Calculated density and volume per atom for crystals that contain hafnium

The density and volume per atom in the following table were computed in SIESTA 5.4.2 with vdW-DF-cx, for 12 crystals that contain hafnium. The mean atomic mass needs no calculation of this kind, since it follows from the formula of each crystal.

| crystal | density (g/cm³) | volume per atom (Å³) | mean atomic mass (u) |
|---|---|---|---|
| HfTaMoC3 (Imm2) | 12.2 | 11.2 | 81.9 |
| HfZn2 (cubic Laves) | 10.9 | 15.7 | 103.1 |
| HfV (CsCl type) | 10.8 | 17.6 | 114.7 |
| HfO2 (P4_2/nmc) | 10.6 | 11.0 | 70.2 |
| HfMo3N4 (C2/m) | 10.5 | 10.4 | 65.3 |
| LiHfAlPd (F-43m) | 8.5 | 15.6 | 79.7 |
| ZrHfO4 (P-4m2) | 8.3 | 11.1 | 55.6 |
| Zr2HfTi2N5 (R-3m) | 8.0 | 10.9 | 52.7 |
| ZrHfO4 (Pc) | 8.0 | 11.5 | 55.6 |
| HfTeSe (P2/m) | 7.9 | 27.0 | 128.4 |
| HfSiC2 (P3m1) | 7.2 | 13.2 | 57.6 |
| Zr3HfO8 (P-4m2) | 7.2 | 11.2 | 48.3 |

As a rule, a larger volume per atom goes with a higher mean atomic mass in this table, with some exceptions. Zr3HfO8 and HfMo3N4 go against this. The volume per atom of Zr3HfO8 is larger (11.2 Å³ against 10.4 Å³), but its mean atomic mass is lower than that of HfMo3N4 (48.3 u against 65.3 u).

ZrHfO4 (Pc) and HfO2 go against the tendency as well: ZrHfO4 (Pc) has the larger volume per atom (11.5 Å³ against 11.0 Å³), yet its mean atomic mass of 55.6 u is lower than the 70.2 u of HfO2. The smallest volume per atom belongs to HfMo3N4, at 10.4 Å³. The largest belongs to HfTeSe, at 27.0 Å³. Whether every one of these crystals can be made is not something these calculations can tell us, and a few exist only on paper.